## Crystals of four elements: c-axis phonon-limited resistivity at 300 K, electron mean free path at 300 K and bulk modulus

13 crystals of four elements with their c-axis phonon-limited resistivity at 300 K, electron mean free path at 300 K and bulk modulus, calculated with PBEsol in the unnamed code.

| crystal | c-axis phonon-limited resistivity at 300 K (μΩ cm) | electron mean free path at 300 K (nm) | bulk modulus (GPa) |
|---|---|---|---|
| ZrAlWC (P6_3mc) | 103.94 | 6 | 175 |
| NbMoSiC (P3m1) | 73.50 | 2 | 240 |
| TiRuWC (P6_3mc) | 53.19 | 3 | 270 |
| KSrTi2O6 (P4/mmm) | 52.96 | 4 | 172 |
| ZrTaAlC (P-6m2) | 46.51 | 6 | 168 |
| Ta2NbVC2 (P3m1) | 29.39 | 13 | 250 |
| TiMoSiC (P6_3mc) | 26.25 | 6 | 210 |
| HfVMoC2 (R3m) | 23.47 | 8 | 240 |
| ZrHfTi2N4 (I-4m2) | 21.82 | 3 | 280 |
| SrCuPdGe2 (I-4m2) | 17.99 | 5 | 86 |
| CuAgIrRu (P3m1) | 16.57 | 7 | 220 |
| HfPdRuSi2 (I-4m2) | 15.10 | 6 | 201 |
| HfNiRuSi2 (I-4m2) | 13.77 | 7 | 203 |

Bulk modulus shows no clear dependence on c-axis phonon-limited resistivity at 300 K among these crystals. Despite close c-axis phonon-limited resistivity at 300 K values of 53.19 μΩ cm and 52.96 μΩ cm, TiRuWC and KSrTi2O6 differ clearly in bulk modulus: 270 GPa and 172 GPa. The highest bulk modulus belongs to ZrHfTi2N4 at 280 GPa, the lowest bulk modulus to SrCuPdGe2 at 86 GPa.